# Point defects in crystals that contain oxygen: distance to the site's neighbours, maximum gap near the Fermi level and change in volume per atom

Below are the distance to the site's neighbours, maximum gap near the Fermi level and change in volume per atom of 10 point defects in crystals that contain oxygen. All values were calculated with WC using Quantum ESPRESSO.

<table>
<tr><th>crystal</th><th>crystal structure</th><th>defect</th><th>mean distance to neighbours (Å)</th><th>max. gap near the Fermi level (eV)</th><th>change in volume (%)</th></tr>
<tr><td>GaInO3</td><td>P6_3/mmc</td><td>25% Ge</td><td>1.9500</td><td>0.44</td><td>1.662</td></tr>
<tr><td>SrTiO3</td><td>cubic perovskite</td><td>Ni-doped, cell of 40 atoms</td><td>1.8966</td><td>0.47</td><td>-1.521</td></tr>
<tr><td>BaSrTi2O6</td><td>Amm2</td><td>16.7% P</td><td>2.5166</td><td>0.49</td><td>17.779</td></tr>
<tr><td>Ba2PbO4</td><td>I4/mmm</td><td>25% Cl</td><td>2.6057</td><td>0.50</td><td>29.452</td></tr>
<tr><td>KLaTi2O6</td><td>P4/mmm</td><td>16.7% N</td><td>2.0174</td><td>0.81</td><td>1.758</td></tr>
<tr><td>BaZrO3</td><td>cubic perovskite</td><td>16.7% P</td><td>2.6017</td><td>0.82</td><td>11.301</td></tr>
<tr><td>MgAlGaO4</td><td>R3m</td><td>25% N</td><td>2.0387</td><td>1.16</td><td>3.364</td></tr>
<tr><td>LiNbO3</td><td>R3c</td><td>25% Cu</td><td>2.3887</td><td>1.26</td><td>1.067</td></tr>
<tr><td>SiO2</td><td>P4_12_12</td><td>25% Fe</td><td>1.7730</td><td>2.22</td><td>0.313</td></tr>
<tr><td>MgSiO3</td><td>Imm2</td><td>25% Al</td><td>1.8887</td><td>4.53</td><td>2.584</td></tr>
</table>

Change in volume per atom and distance to the site's neighbours tend to rise together here: a larger distance to the site's neighbours mostly comes with a larger change in volume per atom. Compared with MgSiO3 with 25% Al, LiNbO3 with 25% Cu has the larger distance to the site's neighbours (2.3887 Å against 1.8887 Å), yet its change in volume per atom, at 1.067 % against 2.584 %, is smaller. A similar distance to the site's neighbours does not imply a similar change in volume per atom: Ba2PbO4 with 25% Cl and BaZrO3 with 16.7% P have 2.6057 Å and 2.6017 Å, but 29.452 % and 11.301 %.